### Change in volume per atom and distance to the site's neighbours of point defects in crystals that contain zirconium

UPET 0.3.1 calculations with PET-OMat-S gave the change in volume per atom and distance to the site's neighbours of the 13 point defects in crystals that contain zirconium tabulated below.

```json
[
  {"crystal": "ZrSi2N4", "crystal structure": "Pm", "defect": "6.25% O", "change in volume (%)": -0.211, "mean distance to neighbours (Å)": 1.6703},
  {"crystal": "ZrTiPb2O6", "crystal structure": "P4mm", "defect": "8.33% N", "change in volume (%)": 0.391, "mean distance to neighbours (Å)": 1.8323},
  {"crystal": "ZrTi3O8", "crystal structure": "Cmmm", "defect": "Pd-doped, cell of 24 atoms", "change in volume (%)": 0.482, "mean distance to neighbours (Å)": 2.0248},
  {"crystal": "BaSrZrTiO6", "crystal structure": "F-43m", "defect": "16.7% N", "change in volume (%)": 2.197, "mean distance to neighbours (Å)": 2.1132},
  {"crystal": "La4Zr3HfO14", "crystal structure": "R-3m", "defect": "F-doped, cell of 44 atoms", "change in volume (%)": 0.316, "mean distance to neighbours (Å)": 2.2168},
  {"crystal": "Zr3MoC4", "crystal structure": "R-3m", "defect": "6.25% B", "change in volume (%)": 0.525, "mean distance to neighbours (Å)": 2.3115},
  {"crystal": "Zr2TaC2N", "crystal structure": "I4/mmm", "defect": "Sn-doped, cell of 30 atoms", "change in volume (%)": 0.443, "mean distance to neighbours (Å)": 2.3288},
  {"crystal": "Zr4CN3", "crystal structure": "Pmmm", "defect": "B-doped, cell of 32 atoms", "change in volume (%)": 0.709, "mean distance to neighbours (Å)": 2.3301},
  {"crystal": "Zr3Ti4N7", "crystal structure": "Immm", "defect": "25% Sn", "change in volume (%)": 6.488, "mean distance to neighbours (Å)": 2.3400},
  {"crystal": "ZrTiSi2", "crystal structure": "P2_1/m", "defect": "12.5% Zn, +1% biaxial strain in the (100) plane", "change in volume (%)": 0.866, "mean distance to neighbours (Å)": 2.7170},
  {"crystal": "ZrCo2Si2", "crystal structure": "I4/mmm", "defect": "V-doped, cell of 25 atoms", "change in volume (%)": -1.488, "mean distance to neighbours (Å)": 2.9526},
  {"crystal": "ZrTiSi2Ge2", "crystal structure": "C2", "defect": "Al-doped, cell of 36 atoms", "change in volume (%)": 0.481, "mean distance to neighbours (Å)": 2.9812},
  {"crystal": "ZrHf", "crystal structure": "WC type", "defect": "Nb-doped, −3% biaxial strain in the (0001) plane, cell of 36 atoms", "change in volume (%)": -0.153, "mean distance to neighbours (Å)": 3.1069}
]
```

Knowing the distance to the site's neighbours says little here about the change in volume per atom.